### Calculated defect formation energy and maximum shift of a host atom for point defects in crystals that contain fluorine

Here we look at 8 point defects in crystals that contain fluorine. Their defect formation energy and maximum shift of a host atom were calculated with PBE, using SIESTA 5.4.2, and are given in the table.

```
crystal	crystal structure	defect	defect formation energy (eV)	max. shift of a host atom (Å)
Mg3ZnF8	Pmmm	Zn-on-Mg antisite (site 2 of 3), cell of 36 atoms	3.503	0.034
PbIF	–	I vacancy, sheet, cell of 23 atoms	2.892	0.094
RbF	P6_3/mmc	F vacancy, cell of 31 atoms	6.231	0.114
Cs3RbF4	Pm-3m	F vacancy (next to 4 Cs and 2 Rb), cell of 31 atoms	6.603	0.147
MgF2	P4_2/mnm	Mg vacancy, +1.5% biaxial strain in the (001) plane, cell of 23 atoms	12.800	0.166
CdF2	–	F vacancy, sheet, cell of 35 atoms	4.708	0.200
CaPbF4	R-3m	Pb vacancy, −1% biaxial strain in the (0001) plane, cell of 23 atoms	5.913	0.308
LiPtF6	R-3	F interstitial, cell of 33 atoms	1.170	0.540
```

In this table we could not see any clear relation between the defect formation energy and the maximum shift of a host atom. Looking at the maximum shift of a host atom, the two ends are the F interstitial in LiPtF6 (0.540 Å) and the Zn-on-Mg antisite in Mg3ZnF8 (0.034 Å).